Calculations with LDA in GPAW were made for 14 crystals of space group Pm that contain silicon, and the densities of states near the Fermi level obtained from them are listed below. The calculations started from structures that had already been relaxed with PBEsol. The mean atomic mass was not a result of the calculations. It followed directly from the formula.

```
crystal        mean atomic mass (u)  DOS within 0.2 eV of the Fermi level (states/eV per atom)
Pt3IrSi4                      111.2                                                      0.232
NiPdPt2Si4                     83.5                                                      0.259
Ni2PtIrSi2Ge2                  88.3                                                      0.261
Ni3IrSi4                       60.1                                                      0.269
NiPt3Si2Ge2                   105.7                                                      0.272
PdIr3SiGe3                    116.1                                                      0.293
CoNi2PtSi2Ge2                  71.6                                                      0.297
ZrNi2PtSi4                     64.5                                                      0.383
NiRu3Si3Ge                     64.8                                                      0.387
HfNi2PtSi4                     75.4                                                      0.405
Co3NiSi3Ge                     49.0                                                      0.441
TiNi2PtSi4                     59.1                                                      0.447
HfTi2NiSi4                     55.7                                                      0.549
Ti2TaNi2Si3                    59.8                                                      0.857
```

- In most cases, a crystal with a higher density of states near the Fermi level than another had a lower mean atomic mass.
- One exception was PdIr3SiGe3: its density of states near the Fermi level was higher than that of NiPdPt2Si4 (0.293 states/eV per atom against 0.259 states/eV per atom), yet its mean atomic mass, 116.1 u, was higher than the 83.5 u of NiPdPt2Si4.
- The comparison of HfNi2PtSi4 with Ni3IrSi4 gave one more exception. In spite of the higher density of states near the Fermi level of HfNi2PtSi4, 0.405 states/eV per atom compared with 0.269 states/eV per atom, its mean atomic mass of 75.4 u was higher than the 60.1 u of Ni3IrSi4.
- With a density of states near the Fermi level of 0.293 states/eV per atom for PdIr3SiGe3 and 0.297 states/eV per atom for CoNi2PtSi2Ge2, the two were almost equal in this respect, yet their mean atomic mass differed clearly, at 116.1 u against 71.6 u.
- No consistent rise or fall of the density of states near the Fermi level appeared in the series TiNi2PtSi4 0.447 states/eV per atom, ZrNi2PtSi4 0.383 states/eV per atom, HfNi2PtSi4 0.405 states/eV per atom, although only one element changed, down its group.